The table below contains 18 point defects in crystals that contain hafnium, together with their maximum gap near the Fermi level and distance to the site's neighbours as calculated in GPAW with PBEsol.

| crystal | crystal structure | defect | max. gap near the Fermi level (eV) | mean distance to neighbours (Å) |
|---|---|---|---|---|
| HfSi4GeN8 | F-43m | 12.5% O | 1.93 | 2.027 |
| Hf3Se2S4 | – | 25% Br, sheet | 0.74 | 2.781 |
| HfO2 | P4_2/mnm | N-doped, cell of 24 atoms | 2.79 | 2.137 |
| HfSeS | – | Sb-doped, sheet, cell of 36 atoms | 0.42 | 2.924 |
| Ba2ZrHfO6 | P4/mmm | Ni-doped, cell of 40 atoms | 2.05 | 1.966 |
| ZrHfTiGeO8 | Pm | 6.25% N | 1.04 | 2.053 |
| HfSiO4 | F-43m | B-doped, cell of 24 atoms | 4.54 | 1.461 |
| HfTeF2 | P4/mmm | Bi-doped, cell of 32 atoms | 0.22 | 2.275 |
| ZrHfGe2O8 | I-4 | N-doped, cell of 24 atoms | 2.58 | 1.836 |
| HfTiO4 | Pmma | 25% Pd | 1.06 | 2.006 |
| HfTi3O8 | Cmmm | 6.25% N | 1.57 | 2.026 |
| ZrHf2S6 | – | Sb-doped, sheet, cell of 27 atoms | 0.41 | 2.945 |
| ZrHfO4 | P2_1/m | 6.25% F | 3.63 | 2.215 |
| HfSe2 | – | 4.17% Br, sheet | 0.46 | 2.808 |
| HfS2 | – | Se-doped, sheet, cell of 36 atoms | 1.04 | 2.664 |
| HfTiAl4O10 | Amm2 | 10% N | 2.34 | 2.088 |
| HfSiC2 | P3m1 | Sb-doped, cell of 32 atoms | 0.80 | 2.143 |
| HfSnO4 | Cmmm | N-doped, cell of 24 atoms | 1.23 | 2.128 |

The distance to the site's neighbours ranges from 1.461 Å for B-doped HfSiO4 to 2.945 Å for Sb-doped ZrHf2S6. Crystals with a larger distance to the site's neighbours tend to have a smaller maximum gap near the Fermi level. One exception concerns ZrHfO4 with 6.25% F and HfTiO4 with 25% Pd. The distance to the site's neighbours is larger for ZrHfO4 with 6.25% F (2.215 Å) than for HfTiO4 with 25% Pd (2.006 Å), while the maximum gap near the Fermi level of ZrHfO4 with 6.25% F, at 3.63 eV, is larger than that of HfTiO4 with 25% Pd, at 1.06 eV. Similarly, N-doped HfO2 and HfTi3O8 with 6.25% N do not conform. The distance to the site's neighbours of N-doped HfO2, 2.137 Å, is larger than the 2.026 Å of HfTi3O8 with 6.25% N. Even so, the maximum gap near the Fermi level of N-doped HfO2 (2.79 eV) is larger than that of HfTi3O8 with 6.25% N (1.57 eV).